Work function, net spin moment per atom and surface energy computed for films with (001) faces

Here are 8 films with (001) faces with their work function, net spin moment per atom and surface energy. The values were calculated with PBEsol, using GPAW 26.7.0.

| crystal | crystal structure | film | work function (eV) | net moment per atom (μB) | surface energy (J/m²) |
|---|---|---|---|---|---|
| Fe(001) | bcc | 12.5 Å | 4.045 | 2.3 | 3.069 |
| CoNi(001) | Fd-3m | 3.5 Å | 4.890 | 1.3 | 2.766 |
| FeCo(001) | Imma | 4.0 Å | 4.907 | 2.2 | 2.536 |
| Fe2CoPt(001) | Cmcm | 8.1 Å | 4.932 | 2.0 | 2.115 |
| MnS2(001) | Pa-3 | 10.9 Å | 4.971 | 0.6 | 1.243 |
| MnCu2Sn(001) | Cmcm | 8.6 Å | 4.393 | 0.9 | 1.192 |
| MgMnGe(001) | P4/nmm | 19.3 Å | 3.567 | 0.6 | 0.913 |
| NaMoF6(001) | Fm-3m | 8.3 Å | 5.538 | 0.1 | 0.073 |

As a rough guide, the crystals whose net spin moment per atom is larger are mostly also the ones whose surface energy is higher. The tendency does not hold for FeCo(001) and CoNi(001). Although FeCo(001) has a larger net spin moment per atom (2.2 μB against 1.3 μB), its surface energy (2.536 J/m²) is lower than that of CoNi(001) (2.766 J/m²).